For 11 films that contain iron, the density of states near the Fermi level and net spin moment per atom were calculated with PW91, using FLEUR, and are listed below. Structural relaxation was done in advance, with PBEsol.

| crystal | crystal structure | film | DOS within 0.2 eV of the Fermi level (states/eV per atom) | net moment per atom (μB) |
|---|---|---|---|---|
| Mn2Fe3Co5(010) | – | 10 Å, Mn at the surface | 0.97 | 2.241 |
| FeRh(110) | CsCl type | 10.5 Å | 0.90 | 2.109 |
| FeCo(110) | Cmme | 9.1 Å | 1.03 | 2.091 |
| Fe3Co5Ru2(010) | – | 10 Å, Ru at the surface | 1.22 | 1.824 |
| GaFe3(0001) | P6_3/mmc | 8.2 Å | 0.83 | 1.732 |
| FeNi(110) | P4/mmm | 7.0 Å | 1.04 | 1.679 |
| Mn3FeAs2(100) | – | 7 Å, Fe at the surface | 0.81 | 1.678 |
| Fe2PdPt(110) | Pmmm | 8.7 Å | 0.89 | 1.671 |
| Fe3Ge(0001) | P6_3/mmc | 8.3 Å | 0.74 | 1.599 |
| Fe2Ni3(100) | – | 7 Å, Fe at the surface | 1.03 | 1.510 |
| FeNi3(100) | Pmmn | 8.0 Å | 1.04 | 1.170 |

Of all entries, Mn2Fe3Co5(010) has the largest net spin moment per atom (2.241 μB) and FeNi3(100) the smallest net spin moment per atom (1.170 μB). Ordering the crystals by density of states near the Fermi level gives no recognisable order in the net spin moment per atom. A similar density of states near the Fermi level does not imply a similar net spin moment per atom: FeRh(110) has 0.90 states/eV per atom and 2.109 μB, Fe2PdPt(110) has 0.89 states/eV per atom and 1.671 μB. The 3 crystals that contain nickel have a mean net spin moment per atom of 1.453 μB, the others a mean of 1.868 μB.